Listed below are 10 crystals of space group Cmmm with their mean nearest-neighbour distance and density, as obtained from PET-MAD-S 1.6 calculations in UPET. The column for the mean atomic mass is derived from the chemical formula of each crystal.

```
crystal,mean nearest-neighbour distance (Å),mean atomic mass (u),density (g/cm³)
LiLa4CuO8,2.12,53.9,6.948
WMoS4,2.36,68.0,6.243
V5Sn,2.55,62.2,7.116
YAl2InN4,2.22,39.2,5.787
AlGa,2.81,48.4,4.871
ScTi3C4,2.18,29.6,4.561
W2MoSe9,2.45,97.9,5.165
NbRuO4,2.00,43.0,6.410
Nb2O5,1.93,38.0,4.570
NbW,2.79,138.4,13.578
```

The density ranges from 4.561 g/cm³ for ScTi3C4 to 13.578 g/cm³ for NbW. A tendency is seen for the density to be higher where the mean atomic mass is higher. One deviation is found for W2MoSe9 and LiLa4CuO8. The mean atomic mass is 97.9 u for W2MoSe9 and 53.9 u for LiLa4CuO8, while the density is 5.165 g/cm³ and 6.948 g/cm³, so the density of W2MoSe9 is lower despite its higher mean atomic mass. The lower density of W2MoSe9 compared with LiLa4CuO8 is explained by its volume per atom, 31.46 Å³ against 12.87 Å³, which outweighs its heavier atoms. Averaged over the 3 crystals that contain tungsten, the density is 8.329 g/cm³. For the other crystals the average is 5.752 g/cm³.